# Crystals of space group Pmmm that contain boron: formation energy, lattice parameter c, density of states near the Fermi level and mean nearest-neighbour distance

Below are 10 crystals of space group Pmmm that contain boron. For each, formation energy, lattice parameter c, density of states near the Fermi level and mean nearest-neighbour distance were computed with PBEsol in GPAW.

```
crystal  formation energy (eV/atom)   c (Å)  DOS within 0.2 eV of the Fermi level (states/eV per atom)  mean nearest-neighbour distance (Å)
VMoB4                         −0.56  5.2455                                                        0.4                               1.9265
TiMoB4                        −0.76  5.2550                                                        0.3                               1.9492
TaMoB4                        −0.53  5.2738                                                        0.4                               1.9689
NbMoB4                        −0.58  5.2918                                                        0.4                               1.9710
HfMoB4                        −0.71  5.2988                                                        0.4                               1.9798
ZrAlB4                        −0.50  5.3007                                                        0.2                               1.9805
ZnGeB4                         0.41  5.2730                                                        0.2                               1.9941
ZnInB4                         0.43  5.3952                                                        0.2                               2.0199
ZnSnB4                         0.48  5.3645                                                        0.2                               2.0362
ZnPbB4                         0.61  5.3946                                                        0.3                               2.0658
```

Crystals with a larger mean nearest-neighbour distance tend to have a larger lattice parameter c. Exceptions exist. Take ZnGeB4: its mean nearest-neighbour distance, 1.9941 Å, is larger than that of NbMoB4, 1.9710 Å. Yet its lattice parameter c, 5.2730 Å, is smaller than that of NbMoB4, 5.2918 Å. Of the crystals, 4 contain zinc. Their mean lattice parameter c is 5.3568 Å, against 5.2776 Å for the others. Going down a group gives VMoB4 5.2455 Å, NbMoB4 5.2918 Å, TaMoB4 5.2738 Å. The lattice parameter c does not keep to one direction.